The gap between filled and empty levels and distance to the site's neighbours in this table belong to 6 sulfur-doped crystals and result from calculations with r2SCAN+D3(BJ)-ATM in the unnamed code.

\begin{tabular}{lrrrr}
\hline
crystal & crystal structure & defect & gap between filled and empty levels (eV) & mean distance to neighbours (Å) \\
\hline
Sr3V2O8 & R-3m & S-doped, cell of 52 atoms & 3.42 & 2.14 \\
ZnGeO3 & R3c & S-doped, cell of 40 atoms & 1.82 & 2.18 \\
ZnCdSe2 & P3m1 & S-doped, cell of 36 atoms & 1.26 & 2.44 \\
AlAgO2 & Pna2\_1 & S-doped, cell of 32 atoms & 0.95 & 2.24 \\
Sb2Te2Se & R-3m & S-doped, cell of 35 atoms & 0.30 & 2.67 \\
Sc3GaN4 & R-3m & S-doped, cell of 32 atoms & 0.00 & 2.38 \\
\hline
\end{tabular}

In general, a larger distance to the site's neighbours goes with a smaller gap between filled and empty levels in this table. Compare S-doped ZnCdSe2 and S-doped AlAgO2: the distance to the site's neighbours is 2.44 Å for S-doped ZnCdSe2 and 2.24 Å for S-doped AlAgO2, while the gap between filled and empty levels is 1.26 eV and 0.95 eV. So S-doped ZnCdSe2 has the larger distance to the site's neighbours but a larger gap between filled and empty levels. The 3 crystals that contain oxygen have a mean gap between filled and empty levels of 2.06 eV. The others average 0.52 eV. Of all entries, S-doped Sr3V2O8 shows the largest gap between filled and empty levels (3.42 eV) and S-doped Sc3GaN4 the smallest (0.00 eV).